Crystals of space group Cmmm: formation energy, mean nearest-neighbour distance and density

The formation energy, mean nearest-neighbour distance and density shown for these 9 crystals of space group Cmmm come from PBE calculations run in CP2K 2026.2.

```
crystal     formation energy (eV/atom)  mean nearest-neighbour distance (Å)  density (g/cm³)
TaIrO4                           −1.85                               2.0034           10.616
TaSO                             −1.73                               2.1802            8.238
BiVO4                            −1.51                               1.9630            6.728
TaTeO                            −1.15                               2.3132            9.595
Na7InO4                          −0.96                               2.3350            2.582
CoPtRuSi6                        −0.36                               2.3959            6.538
CaMgAl8Co2                       −0.28                               2.5234            3.073
Ge4SeS3                          −0.24                               2.7345            4.634
VMo3                             −0.07                               2.6618            9.189
```

Ge4SeS3 has the largest mean nearest-neighbour distance in the table (2.7345 Å). The smallest belongs to BiVO4 (1.9630 Å). The formation energy and the mean nearest-neighbour distance mostly rise together across the table. One exception is BiVO4. It has a higher formation energy than TaIrO4, −1.51 eV/atom against −1.85 eV/atom, but a smaller mean nearest-neighbour distance, 1.9630 Å against 2.0034 Å.